## Point defects in crystals that contain aluminium: calculated maximum atomic spin moment and gap between filled and empty levels

Here we gather the calculated maximum atomic spin moment and gap between filled and empty levels of 12 point defects in crystals that contain aluminium. Every value was obtained with HSE03 using VASP 6.6.1. It should be kept in mind that the geometries come from a prior relaxation with r2SCAN.

```
crystal    crystal structure                                      defect  max. spin moment of an atom (μB)  gap between filled and empty levels (eV)
Al7As6P                  R3m  As vacancy (site 4 of 6), cell of 41 atoms                              0.07                                      0.00
AlInCdO4                Imma                   N-doped, cell of 28 atoms                              0.51                                      0.00
Sc2AlInN4               Pmm2                In vacancy, cell of 31 atoms                              0.35                                      0.00
Mg2AlIN2               I-4m2                 N vacancy, cell of 29 atoms                              0.10                                      0.19
AlGaB4N6                  Pm                  Ge-doped, cell of 24 atoms                              0.11                                      0.23
AlIn2N3                   Cm  In vacancy (site 3 of 4), cell of 35 atoms                              0.50                                      0.45
Al5InN6                   Cm  Al vacancy (site 1 of 5), cell of 35 atoms                              0.49                                      0.55
Al2GaInN4              P-42m                  Ti-doped, cell of 32 atoms                              0.89                                      0.70
Al2GaB3N6               P3m1                  Si-doped, cell of 48 atoms                              0.12                                      0.77
Al6GaP7                   Cm                  Ti-doped, cell of 42 atoms                              0.83                                      1.59
NbAlO4                 I-4m2         Al-on-Nb antisite, cell of 30 atoms                              0.69                                      1.79
MnAl2O4               spinel                 O vacancy, cell of 55 atoms                              4.52                                      3.34
```

- If we order the crystals by maximum atomic spin moment, we see that those with a larger maximum atomic spin moment mostly also have a larger gap between filled and empty levels, though not in every case.
- N-doped AlInCdO4 and Si-doped Al2GaB3N6 run against this tendency. N-doped AlInCdO4 has the larger maximum atomic spin moment (0.51 μB against 0.12 μB), while its gap between filled and empty levels of 0.00 eV is smaller than the 0.77 eV of Si-doped Al2GaB3N6.
- Averaged over the 3 crystals that contain oxygen, the gap between filled and empty levels comes to 1.71 eV. The remaining crystals give a mean of 0.50 eV.